# Results for crystals of space group R3m: mean nearest-neighbour distances

We computed mean nearest-neighbour distances with vdW-DF-cx in SIESTA for 17 crystals of space group R3m, and the table gives the results. The mean atomic mass in the table is not a calculated result: it follows directly from the chemical formula.

| crystal | mean atomic mass (u) | mean nearest-neighbour distance (Å) |
|---|---|---|
| In3SbTe6 | 123 | 2.99 |
| LiCrSeS | 42 | 2.49 |
| SiSn3Pb | 118 | 2.75 |
| ScAuH2F2 | 47 | 1.92 |
| InTe | 121 | 2.83 |
| In4SiPb | 116 | 2.95 |
| AlInPCl | 52 | 2.60 |
| SrCaNF | 40 | 2.50 |
| InGaZnO4 | 45 | 2.00 |
| Al5Sb3As2 | 65 | 2.56 |
| Ga5Sb3As2 | 86 | 2.56 |
| In5Sb3As2 | 109 | 2.74 |
| AlCuBrN | 46 | 2.07 |
| Zn2SeS | 60 | 2.36 |
| AlCuSe2 | 62 | 2.39 |
| Zn2PBr | 60 | 2.39 |
| HfTiV2Si4 | 55 | 2.51 |

- As a rule, crystals with a larger mean nearest-neighbour distance here also have a higher mean atomic mass, though not every pair follows it.
- The tendency does not hold for AlInPCl and AlCuSe2. The mean nearest-neighbour distance is 2.60 Å for AlInPCl and 2.39 Å for AlCuSe2, while the mean atomic mass is 52 u and 62 u respectively, so the mean atomic mass of AlInPCl is lower.
- The mean nearest-neighbour distance hardly separates AlInPCl (2.60 Å) from Ga5Sb3As2 (2.56 Å), while the mean atomic mass does: 52 u for AlInPCl, 86 u for Ga5Sb3As2.
- Looking at the mean nearest-neighbour distance, In3SbTe6 sits at the top with 2.99 Å, while ScAuH2F2 is at the bottom with 1.92 Å.

Not every crystal in this list is known to be makeable, and some exist only on paper. Calculations of this kind cannot settle that.